# Summary of change in volume per atom and distance to the site's neighbours for point defects in crystals that contain nitrogen

Listed here are 9 point defects in crystals that contain nitrogen with their change in volume per atom and distance to the site's neighbours, all calculated at the PET-OMAD-S level using UPET.

| crystal | crystal structure | defect | change in volume (%) | mean distance to neighbours (Å) |
|---|---|---|---|---|
| Zr4C3N | R-3m | 25% Hf | -0.93 | 2.31 |
| HfN | rock salt | O-doped, cell of 32 atoms | 0.06 | 2.33 |
| Zr3HfCN3 | P3m1 | 16.7% O | 0.17 | 2.44 |
| HfTi3N4 | C2/m | 6.25% O | 0.20 | 2.24 |
| GaN | Cmc2_1 | 6.25% C, −1.5% biaxial strain in the (11-20) plane | 0.43 | 1.93 |
| H4NF | P6_3mc | 12.5% O | 0.84 | 1.16 |
| ZrHf6C4N3 | R3m | 25% B | 1.72 | 2.37 |
| Zr5C2N3 | R-3m | S-doped, cell of 40 atoms | 1.81 | 2.45 |
| Si3Pb3N8 | C2 | 6.25% S | 3.88 | 2.26 |

- The largest distance to the site's neighbours belongs to S-doped Zr5C2N3 (2.45 Å), the smallest distance to the site's neighbours to H4NF with 12.5% O (1.16 Å).
- Across these crystals, the change in volume per atom shows no clear trend with the distance to the site's neighbours.
- The mean distance to the site's neighbours is 2.39 Å for the 4 crystals that contain zirconium and 1.98 Å for the others.